Point defects in crystals that contain aluminium: maximum atomic spin moment and gap between filled and empty levels

The table lists the maximum atomic spin moment and gap between filled and empty levels of 13 point defects in crystals that contain aluminium. The values were calculated with HSEsol in VASP. The calculations used structures relaxed beforehand with PBE.

```
crystal      crystal structure                                                                       defect  max. spin moment of an atom (μB)  gap between filled and empty levels (eV)
AlAs                  wurtzite                                                   Se-doped, cell of 36 atoms                               0.0                                      0.00
BaSrAl8                   C2/m                                   Al vacancy (site 1 of 3), cell of 29 atoms                               0.1                                      0.23
ScAlSb2                    R3m                                                 Al vacancy, cell of 27 atoms                               0.1                                      0.59
AlInAsP                    R3m                                                 In vacancy, cell of 27 atoms                               0.1                                      0.00
Al2TeSe                      –                                            Pb-doped, sheet, cell of 36 atoms                               0.1                                      0.47
AlSb                  wurtzite  Al-on-Sb antisite, +1% biaxial strain in the (0001) plane, cell of 36 atoms                               0.1                                      0.13
YAl2GaN4                  P3m1                                   N vacancy (next to 1 Al), cell of 31 atoms                               0.2                                      0.75
AlP                zinc blende                                           Al-on-P antisite, cell of 32 atoms                               0.2                                      0.00
AlN                   wurtzite                                                   Sn-doped, cell of 36 atoms                               0.2                                      0.52
Al2GaIn3N6                P3m1                                                   Si-doped, cell of 36 atoms                               0.2                                      0.00
Al3Ga2InTe6                  –                                          Ga vacancy, sheet, cell of 35 atoms                               0.2                                      0.22
Al2GaInN4                   Pm                                                                      12.5% C                               0.3                                      0.00
AlCo2O4                   Imma                                                   Zn-doped, cell of 28 atoms                               2.7                                      2.97
```

In this table, the gap between filled and empty levels and the maximum atomic spin moment show no clear relation.